## Calculated net spin moment per atom and Fermi velocity for crystals of three elements

The table below lists net spin moment per atom and Fermi velocity for 10 crystals of three elements, calculated with WC in FLEUR. Structural relaxation was done separately, with PBE, before these runs. Mean atomic mass comes directly from the chemical formula, not from the calculations.

```
crystal  structure  net moment per atom (μB)  mean atomic mass (u)  mean Fermi velocity (×10⁵ m/s)
Eu2TeS      P4/mmm                      3.49                   116                            1.31
Co2CuAg      P-6m2                      0.86                    72                            3.12
Fe2CoPd        R3m                      1.87                    69                            2.83
AlCoAg        P3m1                      0.35                    65                            3.08
Fe2CoNi         Cm                      1.84                    57                            2.60
AlFeCo2    Heusler                      1.24                    50                            6.18
ZrCrN2      P4/mmm                      0.72                    43                            5.51
CoNiO2        R-3m                      0.25                    37                            1.31
FeCoB2        Amm2                      0.20                    34                            2.05
CoBC         P-6m2                      0.54                    27                            1.90
```

In most pairs of crystals, the one with the higher mean atomic mass also has the larger net spin moment per atom. An exception: Co2CuAg has a mean atomic mass of 72 u against 57 u for Fe2CoNi, so the higher value, but a net spin moment per atom of 0.86 μB against 1.84 μB, which is smaller. Values of net spin moment per atom range from 0.20 μB for FeCoB2 to 3.49 μB for Eu2TeS.